**Calculated volume per atom and density of crystals that contain niobium**

Using the unnamed code at the rVV10 level, we calculated the volume per atom and density of 17 crystals that contain niobium. The table summarizes the results. Mean atomic masses follow from the composition and are not outputs of the calculations.

```
crystal       structure  mean atomic mass (u)  volume per atom (Å³)  density (g/cm³)
NbWTe4            P-6m2                   131                  27.4              8.0
NbSbSe4           P-6m2                    88                  25.1              5.8
NbSnSeS3             Cm                    64                  23.9              4.5
NbTeS             P-6m2                    84                  23.6              5.9
Nb2WTe2Se2S2       P3m1                    94                  23.4              6.7
Nb2Sn2TeSeS6       P3m1                    69                  23.4              4.9
Nb3ReSe8             Cm                    91                  22.2              6.8
NbWMo2Se8          Pmm2                    92                  21.7              7.0
NbS2                R3m                    52                  20.0              4.3
NbPt3S8           P-3m1                    78                  20.0              6.5
TaNbS4             P2/m                    67                  20.0              5.6
TaNbS4            P-3m1                    67                  19.8              5.6
NbMo3S8            Imm2                    53                  18.8              4.7
LaNbPb2O6          Pmm2                    74                  17.8              6.9
Nb3GeSnC3          P3m1                    63                  17.8              5.9
Ta2NbCN2             Pm                    82                  12.0             11.4
LuNbSiGeO8        I-4m2                    41                  11.7              5.9
```

Crystals with a higher mean atomic mass tend to have a higher density as well. Nb2WTe2Se2S2 departs from this trend: its mean atomic mass of 94 u exceeds the 82 u of Ta2NbCN2, yet its density of 6.7 g/cm³ is lower than the 11.4 g/cm³ of Ta2NbCN2. Nb2WTe2Se2S2 is the less dense of the two despite its heavier atoms, because they occupy more space: 23.4 Å³ per atom against 12.0 Å³ for Ta2NbCN2. The comparison of Nb2Sn2TeSeS6 with LuNbSiGeO8 shows the same kind of deviation, as Nb2Sn2TeSeS6 has a higher mean atomic mass, 69 u compared with 41 u, and nevertheless a lower density, 4.9 g/cm³ compared with 5.9 g/cm³. Density is mean atomic mass divided by volume per atom. For Nb2Sn2TeSeS6, the volume per atom of 23.4 Å³, against 11.7 Å³ for LuNbSiGeO8, more than offsets its heavier atoms, making it the less dense crystal. The highest density belongs to Ta2NbCN2 (11.4 g/cm³), the lowest to NbS2 (4.3 g/cm³). Crystals that contain sulfur, 9 in number, average 5.4 g/cm³ in density, while the rest average 7.2 g/cm³.